# A table of maximum shift of a host atom, maximum gap near the Fermi level and outward shift of the neighbours for silver vacancies

We calculated the maximum shift of a host atom, maximum gap near the Fermi level and outward shift of the neighbours of 6 silver vacancies with PBEsol, using GPAW, and list them in the table.

```
crystal     crystal structure                                                defect  max. shift of a host atom (Å)  max. gap near the Fermi level (eV)  mean outward shift of neighbours (Å)
Ga2CuAgSe4                I-4                          Ag vacancy, cell of 31 atoms                          0.230                                0.31                                −0.222
AgGaS2                  I-42d                          Ag vacancy, cell of 31 atoms                          0.168                                1.08                                −0.153
AgH                  wurtzite                          Ag vacancy, cell of 35 atoms                          0.176                                0.89                                −0.083
AlGaAg2Se4                I-4            Ag vacancy (site 2 of 2), cell of 31 atoms                          0.218                                0.85                                −0.196
AgCl                rock salt                          Ag vacancy, cell of 31 atoms                          0.077                                0.90                                 0.077
LiAg2BrCl2               P3m1  Ag vacancy (next to 3 Br and 3 Cl), cell of 23 atoms                          0.158                                1.80                                −0.007
```

Among these crystals, the Ag vacancy in Ga2CuAgSe4 has the smallest outward shift of the neighbours, −0.222 Å, and the Ag vacancy in AgCl the largest, 0.077 Å. The outward shift of the neighbours and the maximum shift of a host atom largely run against each other: a larger outward shift of the neighbours usually comes with a smaller maximum shift of a host atom. The Ag vacancy in AgH and the Ag vacancy in AgGaS2 provide a counterexample. The outward shift of the neighbours of the Ag vacancy in AgH is larger (−0.083 Å against −0.153 Å), but the maximum shift of a host atom of the Ag vacancy in AgH is larger (0.176 Å against 0.168 Å). If we separate the 3 crystals that contain gallium from the rest, their mean outward shift of the neighbours is −0.190 Å, compared with −0.004 Å for the rest.